I calculated the mean nearest-neighbour distance and density of 11 crystals of space group P6_3/m with PBEsol, using Quantum ESPRESSO 7.5, and the values are collected below. I list the mean atomic mass for reference. It comes from the formula, not from the calculations.

```
crystal   mean nearest-neighbour distance (Å)  density (g/cm³)  mean atomic mass (u)
Ca3FeN3                                2.0403              3.4                 31.16
TlMo3Te3                               2.8371              8.3                125.00
Sr3CrN3                                2.1105              4.5                 50.98
Si3N4                                  1.7365              3.2                 20.04
Ba3GaN3                                2.2346              5.6                 74.82
Si3Sb4                                 2.6193              4.3                 81.61
Y3Cu2                                  2.7594              5.7                 78.76
LaCl3                                  2.9183              3.9                 61.31
V3S4                                   2.3171              4.2                 40.15
LaBr3                                  3.0657              5.2                 94.66
LaI3                                   3.2753              5.7                129.90
```

As a tendency, I see a higher density in the crystals whose mean atomic mass is higher. An exception to this tendency: Si3Sb4 has a mean atomic mass of 81.61 u, above the 74.82 u of Ba3GaN3, but its density (4.3 g/cm³) is lower than that of Ba3GaN3 (5.6 g/cm³). The lower density of Si3Sb4 comes from the room its atoms occupy. Its volume per atom is 31.36 Å³, compared with 22.28 Å³ for Ba3GaN3, and this outweighs its heavier atoms. LaBr3 and Y3Cu2 are a further exception: LaBr3 has the higher mean atomic mass (94.66 u against 78.76 u), yet its density is lower than that of Y3Cu2 (5.2 g/cm³ against 5.7 g/cm³). Although the atoms of LaBr3 are heavier than those of Y3Cu2, LaBr3 has the lower density. This is because its volume per atom is larger (30.25 Å³ against 23.06 Å³). At the top of the range in density is TlMo3Te3 with 8.3 g/cm³, at the bottom Si3N4 with 3.2 g/cm³. Along LaCl3 3.9 g/cm³, LaBr3 5.2 g/cm³, LaI3 5.7 g/cm³, one element goes down a group of the periodic table and the density goes up throughout.